6 crystals of space group P3m1, each with its c-axis lattice thermal conductivity at 300 K and mean nearest-neighbour distance. The numbers come from my PBEsol calculations in the unnamed plane-wave code.

| crystal | c-axis lattice thermal conductivity at 300 K (W/(m K)) | mean nearest-neighbour distance (Å) |
|---|---|---|
| Si11Ge | 29.9 | 2.35 |
| GaB2Sb3 | 17.1 | 2.32 |
| ZnCd5S6 | 7.9 | 2.47 |
| ZnCd5Se6 | 4.6 | 2.58 |
| Cd4Te2SeS | 2.8 | 2.65 |
| Zn2Cd2Te3Se | 2.2 | 2.63 |

A higher c-axis lattice thermal conductivity at 300 K tends to go with a smaller mean nearest-neighbour distance, though not in every case. Compare Si11Ge and GaB2Sb3. The c-axis lattice thermal conductivity at 300 K of Si11Ge is higher (29.9 W/(m K) against 17.1 W/(m K)), but its mean nearest-neighbour distance, 2.35 Å, is larger than that of GaB2Sb3, 2.32 Å. The mean nearest-neighbour distance is largest for Cd4Te2SeS, with 2.65 Å, and smallest for GaB2Sb3, with 2.32 Å.